The formation energy, volume per atom and band gap shown for these 9 crystals of space group Pm that contain selenium are calculated values, obtained with optB88-vdW in SIESTA. One column stands apart: the mean atomic mass follows from the composition, not from the calculations. Not all of these crystals are known to be makeable. Calculations like these cannot settle that, and some of the crystals exist only on paper.

| crystal | mean atomic mass (u) | formation energy (eV/atom) | volume per atom (Å³) | band gap (eV) |
|---|---|---|---|---|
| W2Sn2Te7Se | 131 | −0.003 | 30.6 | 0.00 |
| W2Mo2Te7Se | 128 | −0.146 | 26.6 | 0.00 |
| V2W2Te7Se | 120 | −0.182 | 25.5 | 0.00 |
| Nb2W2Te7Se | 127 | −0.258 | 26.6 | 0.00 |
| Bi4Te3Se2S | 141 | −0.335 | 32.0 | 0.57 |
| Bi2TeSeS | 131 | −0.404 | 30.5 | 0.44 |
| Sn4Se3S5 | 73 | −0.493 | 25.1 | 0.62 |
| Pb2SeSO6 | 62 | −1.215 | 15.8 | 2.79 |
| Zr4Se3S5 | 64 | −1.547 | 24.0 | 0.23 |

Pb2SeSO6 has the smallest volume per atom in the set, 15.8 Å³, while that of Bi4Te3Se2S is the largest, at 32.0 Å³. Sorting the table by volume per atom reveals a broad trend: crystals with a larger volume per atom mostly have a higher mean atomic mass too. Averaged over the 6 crystals that contain tellurium, the volume per atom comes to 28.6 Å³. For the others it is 21.6 Å³. Compare V2W2Te7Se and Sn4Se3S5: nearly equal in volume per atom (25.5 Å³ and 25.1 Å³), they differ clearly in mean atomic mass (120 u and 73 u).